This table brings together 14 crystals of space group Cm and their band gaps. The numbers come from r2SCAN calculations run in VASP. The crystal structures had been relaxed beforehand with PBE+D3(BJ). The mean atomic mass is included for reference and follows from the formula alone.

```
crystal      band gap (eV)  mean atomic mass (u)
MgZn2Si3N6             1.4                 26.95
Nb2PdS3O3              0.0                 48.49
NbSn2Se2S4             0.0                 68.50
Ta2WMoS8               0.0                 74.85
ZrHfSe2S2              0.8                 81.96
AlCuI3Br               0.9                 91.86
In6Se5S                1.0                 92.99
GaInTeSe               0.5                 97.78
GaCuI3Br               0.0                 98.98
InCuI3Br               0.4                106.50
In2TeSe                0.6                109.05
Hf2TiTe3Se3            0.0                113.84
Bi3SbTe5Se             0.3                146.57
PdPt3Te4               0.0                150.26
```

Swapping one element for the next heavier one in its group does not change the band gap consistently, as this series shows: AlCuI3Br 0.9 eV, GaCuI3Br 0.0 eV, InCuI3Br 0.4 eV. The band gap does not follow the mean atomic mass in any obvious way across this set of crystals.